Results for point defects in crystals that contain sulfur: gap between filled and empty levels and maximum shift of a host atom

Here you'll find 9 point defects in crystals that contain sulfur. For each, the gap between filled and empty levels and maximum shift of a host atom were calculated with PBE+D3(BJ) in VASP.

```
crystal     crystal structure                                              defect  gap between filled and empty levels (eV)  max. shift of a host atom (Å)
HfSn2SeS5                P3m1                   Hf interstitial, cell of 37 atoms                                      0.00                           0.39
Mo4Te3SeS4                 Pm   Se-on-Te antisite (site 3 of 3), cell of 24 atoms                                      0.65                           0.05
WTeS                    P-6m2    Te-on-W antisite (next to 6 S), cell of 24 atoms                                      0.00                           0.14
W2Se3S                   C2/m                  Se-on-S antisite, cell of 24 atoms                                      0.83                           0.04
W3MoS8                  P-6m2     S-on-W antisite (site 2 of 2), cell of 48 atoms                                      0.14                           0.06
Ga2In2Se3S               P3m1                  Se-on-S antisite, cell of 32 atoms                                      0.53                           0.05
Hf2TiSe3S3               P3m1                        Ti vacancy, cell of 35 atoms                                      0.26                           0.96
GeSnSe3S                 P3m1                        Sn vacancy, cell of 23 atoms                                      0.09                           1.07
WMo3Se2S6                Pmm2  S vacancy (next to 1 Mo and 2 W), cell of 23 atoms                                      0.27                           0.05
```

At 1.07 Å, the maximum shift of a host atom of the Sn vacancy in GeSnSe3S is the largest maximum shift of a host atom here. The smallest maximum shift of a host atom is that of the Se-on-S antisite in W2Se3S, at 0.04 Å. There is a general tendency here: the maximum shift of a host atom is mostly smaller where the gap between filled and empty levels is larger. The Ti vacancy in Hf2TiSe3S3 and the Te-on-W antisite in WTeS go against the trend. With 0.26 eV against 0.00 eV, the Ti vacancy in Hf2TiSe3S3 has the larger gap between filled and empty levels, yet its maximum shift of a host atom of 0.96 Å is larger than the 0.14 Å of the Te-on-W antisite in WTeS. On average, the maximum shift of a host atom is 0.07 Å for the 4 crystals that contain tungsten and 0.50 Å for the rest.